The outward shift of the neighbours, maximum shift of a host atom and defect formation energy of 10 point defects in crystals that contain nitrogen were determined by PBE calculations in VASP and are presented below.

```
crystal    crystal structure                                               defect  mean outward shift of neighbours (Å)  max. shift of a host atom (Å)  defect formation energy (eV)
TaMoN                 P4/nmm                         Ta vacancy, cell of 23 atoms                                  0.08                           0.10                           2.4
ZrTiN2                P4/mmm  N vacancy (next to 4 Ti and 2 Zr), cell of 31 atoms                                  0.12                           0.16                           2.5
Al2GaAs2N               Imm2                         Ga vacancy, cell of 29 atoms                                  0.44                           0.95                           2.5
ZrNbN2                 P-3m1                         Zr vacancy, cell of 31 atoms                                  0.06                           0.07                           2.9
Ta6CN2                 P-31m                          N vacancy, cell of 26 atoms                                  0.00                           0.03                           3.3
Hf4Al2CN               P-3m1                          N vacancy, cell of 31 atoms                                  0.04                           0.05                           4.4
ZrTaCN                  P3m1                         Ta vacancy, cell of 35 atoms                                  0.11                           0.15                           5.2
Ga5InN6                   Pm           Ga vacancy (site 2 of 5), cell of 23 atoms                                  0.24                           0.27                           6.7
AlGa6InN8              P-42m           Ga vacancy (site 1 of 3), cell of 31 atoms                                  0.24                           0.24                           6.8
Sc2InN3                P-3m1           Sc vacancy (site 1 of 2), cell of 35 atoms                                  0.16                           0.18                           8.8
```

Crystals with a larger maximum shift of a host atom tend to have a larger outward shift of the neighbours. The outward shift of the neighbours ranges from 0.00 Å for the N vacancy in Ta6CN2 to 0.44 Å for the Ga vacancy in Al2GaAs2N. The mean outward shift of the neighbours is 0.31 Å for the 3 crystals that contain gallium and 0.08 Å for all others.

All defects are neutral, and their energies refer to the exchange of atoms with the pure elements.